The following table holds calculated maximum atomic spin moment and maximum gap near the Fermi level for 7 point defects in crystals that contain fluorine. We run all calculations with r2SCAN in Quantum ESPRESSO 7.5. The crystal structures used here are relaxed beforehand with PBE.

| crystal | crystal structure | defect | max. spin moment of an atom (μB) | max. gap near the Fermi level (eV) |
|---|---|---|---|---|
| CrF3 | R-3c | F vacancy, cell of 31 atoms | 2.706 | 0.469 |
| MgF2 | rutile | Au-doped, +1.5% biaxial strain in the (001) plane, cell of 24 atoms | 0.639 | 2.119 |
| KNbF6 | P4_2/mcm | Mo-doped, cell of 32 atoms | 0.530 | 3.708 |
| RhF3 | R-3c | 16.7% O | 0.451 | 0.713 |
| CaCuF4 | I4/mcm | Ca vacancy, cell of 23 atoms | 0.434 | 4.468 |
| CdF2 | fluorite | Cd vacancy, cell of 23 atoms | 0.158 | 3.885 |
| CsRbClF | P4mm | Cl vacancy, cell of 31 atoms | 0.016 | 4.294 |

Crystals with a larger maximum gap near the Fermi level mostly have a smaller maximum atomic spin moment. One departure is seen for Au-doped MgF2, whose maximum gap near the Fermi level of 2.119 eV is larger than the 0.713 eV of RhF3 with 16.7% O, while its maximum atomic spin moment of 0.639 μB is larger than the 0.451 μB of RhF3 with 16.7% O. Of all crystals in the table, the Ca vacancy in CaCuF4 has the largest maximum gap near the Fermi level (4.468 eV) and the F vacancy in CrF3 the smallest (0.469 eV).